Minimum direct gap, elastic constant C33 and basal-plane thermal expansion coefficient at 300 K of crystals that contain cadmium

Calculated with PBEsol in Quantum ESPRESSO, the minimum direct gap, elastic constant C33 and basal-plane thermal expansion coefficient at 300 K of 6 crystals that contain cadmium are summarized in the following table.

| crystal | structure | minimum direct gap (eV) | C33 (GPa) | basal-plane thermal expansion coefficient at 300 K (×10⁻⁶/K) |
|---|---|---|---|---|
| ZnBeCdTe3 | P3m1 | 1.145 | 99.86 | 7.04 |
| BaCd2As2 | P-3m1 | 0.242 | 86.18 | 11.76 |
| BaCd2P2 | P-3m1 | 0.785 | 100.50 | 11.03 |
| CaCd2P2 | P-3m1 | 0.850 | 97.59 | 11.15 |
| CdHgO2 | R-3m | 0.429 | 275.69 | 9.96 |
| MgCdSeS | P3m1 | 1.604 | 82.53 | 5.12 |

Of all entries, BaCd2As2 has the largest basal-plane thermal expansion coefficient at 300 K (11.76 ×10⁻⁶/K) and MgCdSeS the smallest (5.12 ×10⁻⁶/K). Across the table, basal-plane thermal expansion coefficient at 300 K and minimum direct gap broadly move in opposite directions. One departure from this trend involves CaCd2P2 and CdHgO2: although the basal-plane thermal expansion coefficient at 300 K of CaCd2P2 is larger (11.15 ×10⁻⁶/K versus 9.96 ×10⁻⁶/K), its minimum direct gap, 0.850 eV, is larger than that of CdHgO2, 0.429 eV.